# Crystals of space group Cmcm: density and volume per atom

This table holds 8 crystals of space group Cmcm. Each row gives the density and volume per atom, calculated with r2SCAN in the unnamed plane-wave code.

```
crystal	density (g/cm³)	volume per atom (Å³)
VSi2	4.6	12.894
NbSi2	5.5	15.015
Ti2Nb	5.9	17.575
SrBiClO2	6.0	20.049
SrPtS2O	6.1	19.761
ZrCu	7.4	17.392
TaSi2	8.8	14.913
ThZn4Co	8.9	17.184
```

At the top of the volume per atom scale stands SrBiClO2, with 20.049 Å³. At the bottom stands VSi2, with 12.894 Å³. We find no clear link between the density and the volume per atom in these crystals. Density is the mean atomic mass divided by the volume per atom. With mass in u and volume in Å³, we multiply by 1.6605 to get g/cm³. Replace one element by the next one down its group: VSi2 12.894 Å³, NbSi2 15.015 Å³, TaSi2 14.913 Å³. The volume per atom follows no single direction.